## Point defects in crystals that contain indium compared by maximum shift of a host atom and maximum gap near the Fermi level

For 11 point defects in crystals that contain indium, maximum shift of a host atom and maximum gap near the Fermi level were calculated with r2SCAN, using the unnamed code. The results are collected below.

| crystal | crystal structure | defect | max. shift of a host atom (Å) | max. gap near the Fermi level (eV) |
|---|---|---|---|---|
| MgIn2S4 | spinel | S vacancy, cell of 27 atoms | 1.20 | 1.6 |
| AlIn6As7 | Cm | As vacancy (site 2 of 7), cell of 27 atoms | 0.64 | 0.4 |
| AlIn2N3 | Cm | N vacancy (site 3 of 6), cell of 23 atoms | 0.26 | 1.4 |
| ScAlGaInO6 | R3 | Al-on-Sc antisite, cell of 40 atoms | 0.18 | 3.8 |
| ScInN2 | Cm | N vacancy (site 3 of 6), cell of 35 atoms | 0.18 | 1.4 |
| AlGaIn5N7 | R3m | N vacancy (site 4 of 7), cell of 41 atoms | 0.18 | 0.6 |
| AlInP2 | P3m1 | Al-on-P antisite (next to 4 Al), cell of 32 atoms | 0.17 | 0.7 |
| Al2In2BiP3 | Pm | Al-on-In antisite (next to 1 Bi and 3 P), cell of 32 atoms | 0.16 | 0.6 |
| Sc3InN4 | R-3m | In vacancy, cell of 31 atoms | 0.11 | 1.3 |
| ZnAlInSe4 | I-4 | Cu interstitial, cell of 36 atoms | 0.09 | 1.6 |
| InBi2SbTe4S2 | – | Bi-on-Te antisite (site 4 of 4), sheet, cell of 20 atoms | 0.07 | 0.5 |

The maximum shift of a host atom ranges from 0.07 Å for the Bi-on-Te antisite in InBi2SbTe4S2 to 1.20 Å for the S vacancy in MgIn2S4. Across these crystals, the maximum shift of a host atom varies without a clear dependence on the maximum gap near the Fermi level.